The table below lists the density of states near the Fermi level and Grüneisen parameter of 10 crystals of three elements, all calculated with PBEsol in VASP.

| crystal | structure | DOS within 0.2 eV of the Fermi level (states/eV per atom) | Grüneisen parameter at 300 K |
|---|---|---|---|
| Zr3TiC4 | Pm-3m | 0.143 | 1.7 |
| ZrGaNi2 | Heusler | 0.790 | 2.3 |
| BaZn2Si2 | I4/mmm | 0.185 | 1.5 |
| LiPd2Sn | Heusler | 0.397 | 2.1 |
| ScPd2Sn | Heusler | 0.483 | 2.7 |
| NaInSi | P4/nmm | 0.162 | 1.5 |
| BaZn2P2 | I4/mmm | 0.051 | 1.6 |
| HfSiO | P4/nmm | 0.172 | 2.3 |
| Ca3TlN | Pm-3m | 0.665 | 1.4 |
| TaNbW2 | P4/mmm | 0.648 | 1.7 |

The Grüneisen parameter spans from 1.4 for Ca3TlN up to 2.7 for ScPd2Sn. Knowing the Grüneisen parameter of a crystal in this table tells us little about its density of states near the Fermi level.